The table below lists change in volume per atom and distance to the site's neighbours for 9 point defects in crystals that contain arsenic, calculated with PBEsol in VASP 6.6.1.

```
crystal,crystal structure,defect,change in volume (%),mean distance to neighbours (Å)
RbSn2AsBr2,P-6m2,"S-doped, cell of 24 atoms",-1.6,3.164
Mo2As3P,Cm,11.1% Si,-0.8,2.716
Ga3In2SbAs4,R3m,25% Cd,-0.6,2.623
AlIn3As2P2,Pmm2,16.7% Hg,-0.4,2.570
Nb2AsP,Imm2,20% Ge,0.1,2.606
MgSnAs2,R3m,14.3% In,1.0,2.627
Al4SbAsP2,Pmm2,"Te-doped, cell of 32 atoms",1.2,2.704
Ga3In2As4P,R3m,"Sn-doped, cell of 30 atoms",2.1,2.658
Al2Ga2In3As7,R3m,14.3% Te,5.8,2.817
```

Change in volume per atom and distance to the site's neighbours show no clear relation in this table. The largest change in volume per atom in the table belongs to Al2Ga2In3As7 with 14.3% Te (5.8 %), the smallest to S-doped RbSn2AsBr2 (-1.6 %). Mean change in volume per atom: 2.4 % for the 3 crystals that contain gallium, -0.1 % for the remaining ones.